### Calculated electron affinity and ionisation energy in films that contain carbon

This table covers 10 films that contain carbon. For each crystal it gives electron affinity and ionisation energy, as calculated with PBE in VASP 6.6.1. Relaxation of the structures was done separately, with PBEsol.

| crystal | crystal structure | film | electron affinity (eV) | ionisation energy (eV) |
|---|---|---|---|---|
| SnGeSiC(11-20) | R3m | 7.5 Å | 4.3 | 4.48 |
| Si7C(11-20) | P3m1 | 9.1 Å | 4.5 | 4.93 |
| In2CS(11-20) | P3m1 | 7.6 Å | 4.4 | 4.90 |
| Si2C(110) | Imma | 5.1 Å | 4.2 | 4.22 |
| CaC2(010) | C2/c | 4.1 Å | 2.5 | 5.83 |
| Si3Sn2C(100) | Imm2 | 11.2 Å | 4.6 | 4.62 |
| Si4GeC(11-20) | P3m1 | 3.6 Å | 4.4 | 4.95 |
| SiC(11-20) | wurtzite | 6.2 Å, H-capped | 1.9 | 5.30 |
| Si3Ge2C(100) | Imm2 | 9.0 Å | 4.8 | 4.82 |
| GePb2C(11-20) | R3m | 4.0 Å | 3.9 | 4.42 |

The ionisation energy ranges from 4.22 eV for Si2C(110) to 5.83 eV for CaC2(010). The electron affinity does not follow the ionisation energy in any clear way here.